The following table gives the ionisation energy, electron affinity and band gap of 6 films that contain nitrogen. Every value in it was calculated with vdW-DF in SIESTA. The crystal structures had been relaxed beforehand with a different method, PBE.

```
crystal	crystal structure	film	ionisation energy (eV)	electron affinity (eV)	band gap (eV)
Al5As2N3(100)	I-4m2	3.5 Å	3.747	3.4	0.379
AlBN2(11-20)	P3m1	7.2 Å	5.059	2.6	2.491
Al2PN(11-20)	R3m	7.0 Å	5.327	3.8	1.491
GaN(110)	zinc blende	8.0 Å	5.786	4.3	1.486
Sn3N4(0001)	P6_3/m	3.5 Å	6.059	4.9	1.190
Si3N4(0001)	P6_3/m	5.9 Å	6.170	3.9	2.261
```

Where the ionisation energy is higher, the electron affinity is mostly larger as well. Not every pair fits. For AlBN2(11-20) and Al5As2N3(100) the ionisation energy is 5.059 eV and 3.747 eV, the electron affinity 2.6 eV and 3.4 eV, so AlBN2(11-20) has the smaller electron affinity in spite of its higher ionisation energy.